For 10 sheets that contain chlorine, the table gives the minimum direct gap and mean nearest-neighbour distance, as calculated with PBE+D3(BJ) in VASP.

```
crystal                       form  minimum direct gap (eV)  mean nearest-neighbour distance (Å)
AlClO                     2 layers                     6.06                                2.014
TiZnCl2O2                 2 layers                     1.74                                2.094
LiGaCl4                   2 layers                     3.28                                2.382
CuSbPCl               single layer                     0.99                                2.502
ZrHfP2Cl2             single layer                     2.03                                2.562
ZrPCl                 single layer                     2.07                                2.582
CdCl2      turned 180°, Cl over Cl                     3.80                                2.657
LuInAsCl              single layer                     2.31                                2.795
Sb2I3Cl3              single layer                     2.51                                2.818
BiTeCl                single layer                     1.85                                2.971
```

There is no clear relation between the minimum direct gap and the mean nearest-neighbour distance of these crystals. The mean nearest-neighbour distance is largest for BiTeCl (2.971 Å) and smallest for AlClO (2.014 Å).